The table lists the gap between filled and empty levels and change in volume per atom of 10 point defects in crystals that contain oxygen, calculated with PBEsol in Quantum ESPRESSO 7.5.

```
crystal    crystal structure                      defect  gap between filled and empty levels (eV)  change in volume (%)
Ba2ZrPbO6               I4/m                     8.33% N                                      0.00                   1.1
Li2TaNbO6                 R3  Hf-doped, cell of 40 atoms                                      0.00                   1.0
LiNbO3                   R3c  Pd-doped, cell of 40 atoms                                      0.00                  -1.0
ScGa2InO6                 R3                      25% Zn                                      0.00                   1.1
CdO              zinc blende  Ga-doped, cell of 32 atoms                                      0.00                  -2.0
HfWO5                     Cc  Nb-doped, cell of 28 atoms                                      0.02                   0.3
BaSrHf2O6               Cmmm                     8.33% N                                      0.27                   1.1
ZrTiPb2O6               P4mm  Cu-doped, cell of 30 atoms                                      0.32                   0.4
BaSrO2                 P-6m2   P-doped, cell of 36 atoms                                      0.63                   3.9
In2Ge2O7                C2/m   N-doped, cell of 33 atoms                                      1.08                   0.4
```

Within this set of crystals, the gap between filled and empty levels cannot be inferred from the change in volume per atom, since no clear connection between the two is present.